### The elastic constant C44 and mean nearest-neighbour distance of crystals with the Heusler structure

For 11 crystals with the Heusler structure we list here the elastic constant C44 and mean nearest-neighbour distance, which were obtained from calculations with PBEsol, carried out in VASP.

```
crystal	C44 (GPa)	mean nearest-neighbour distance (Å)
Ba2AuP	22.22	3.348
Sr2AuP	24.14	3.212
Ca2AuP	27.02	3.052
Mg2CdCu	50.55	2.841
LiMg2Pt	58.40	2.756
TaAlRu2	137.05	2.652
TaGaCu2	55.19	2.609
AlCu2Ag	77.75	2.598
Ga2CoRu	108.12	2.532
Al2CoRu	132.12	2.517
GaCo2Re	135.89	2.514
```

Among these crystals the elastic constant C44 is highest for TaAlRu2, at 137.05 GPa, and lowest for Ba2AuP, at 22.22 GPa. The mean nearest-neighbour distance and the elastic constant C44 tend to run in opposite directions: where the mean nearest-neighbour distance is larger, the elastic constant C44 is mostly lower. Compare TaAlRu2 and Ga2CoRu. Although the mean nearest-neighbour distance of TaAlRu2 is larger (2.652 Å against 2.532 Å), its elastic constant C44 (137.05 GPa) is higher than the 108.12 GPa of Ga2CoRu. A mean elastic constant C44 of 24.46 GPa is found for the 3 crystals that contain phosphorus, and of 94.38 GPa for the rest. In the series Ca2AuP 27.02 GPa, Sr2AuP 24.14 GPa, Ba2AuP 22.22 GPa, where only one element changes as one moves down a group of the periodic table, the elastic constant C44 falls at each step.